The table holds band gaps for 10 crystals of two elements. The values come from SCAN calculations run in GPAW. The crystal structures were relaxed beforehand with rev-vdW-DF2. The mean atomic mass column follows directly from each formula.

```json
[
  {"crystal": "GeSe", "structure": "zinc blende", "band gap (eV)": 0.000, "mean atomic mass (u)": 75.80},
  {"crystal": "FeCl2", "structure": "R-3m", "band gap (eV)": 0.000, "mean atomic mass (u)": 42.25},
  {"crystal": "WS2", "structure": "Pa-3", "band gap (eV)": 0.000, "mean atomic mass (u)": 82.65},
  {"crystal": "GeSe2", "structure": "CdI2 type", "band gap (eV)": 0.000, "mean atomic mass (u)": 76.86},
  {"crystal": "PbSe", "structure": "rock salt", "band gap (eV)": 0.562, "mean atomic mass (u)": 143.09},
  {"crystal": "GeSe", "structure": "wurtzite", "band gap (eV)": 0.877, "mean atomic mass (u)": 75.80},
  {"crystal": "SiC", "structure": "wurtzite", "band gap (eV)": 2.651, "mean atomic mass (u)": 20.05},
  {"crystal": "MnBr2", "structure": "C2/m", "band gap (eV)": 2.739, "mean atomic mass (u)": 71.58},
  {"crystal": "CrCl3", "structure": "C2/m", "band gap (eV)": 2.801, "mean atomic mass (u)": 39.59},
  {"crystal": "PbBr2", "structure": "P6_3mc", "band gap (eV)": 2.815, "mean atomic mass (u)": 122.34}
]
```

CrCl3 and PbBr2 have nearly the same band gap (2.801 eV and 2.815 eV) but clearly different mean atomic mass (39.59 u and 122.34 u). Mean atomic mass does not follow band gap in any clear way across these crystals. Mean band gap: 0.360 eV for the 4 crystals that contain selenium, 1.834 eV for the rest.